Table of lattice parameter c, volume per atom and band gap for crystals of space group I-42m that contain sulfur

For 13 crystals of space group I-42m that contain sulfur, the lattice parameter c, volume per atom and band gap were calculated with LDA using SIESTA 5.4.2, and the results are given below. The column for mean atomic mass is derived from the formula alone.

```
crystal    mean atomic mass (u)    c (Å)  volume per atom (Å³)  band gap (eV)
BaSrPb2S6                    83  11.5540                  27.3           0.00
MnAg2SnS4                    65  11.4969                  21.8           0.00
Li2MnSnS4                    39  11.0972                  20.5           0.20
Mg2GaAuS4                    55  10.7273                  21.4           1.57
Mg2GaAgS4                    44  10.6864                  21.5           2.14
LiMg2GaS4                    32  10.6836                  20.9           3.18
Au3PS4                       94  10.6669                  20.1           0.00
Cu2ZnSnS4                    55  10.6558                  19.0           0.15
Zn2AlAgS4                    49  10.6106                  19.7           1.99
Cu3SbS4                      55  10.5960                  18.8           0.00
MnCu2SnS4                    54  10.5110                  19.0           0.00
TiCu4S4                      48  10.3870                  16.4           1.43
Cu2HgGeS4                    66  10.3745                  19.2           0.20
```

The mean band gap is 2.30 eV among the 3 crystals that contain magnesium and 0.40 eV among the others. In this table, the mean atomic mass tends to fall as the band gap rises. Against this tendency, Cu2HgGeS4 combines a larger band gap than MnCu2SnS4 (0.20 eV against 0.00 eV) with a mean atomic mass that is higher (66 u against 54 u).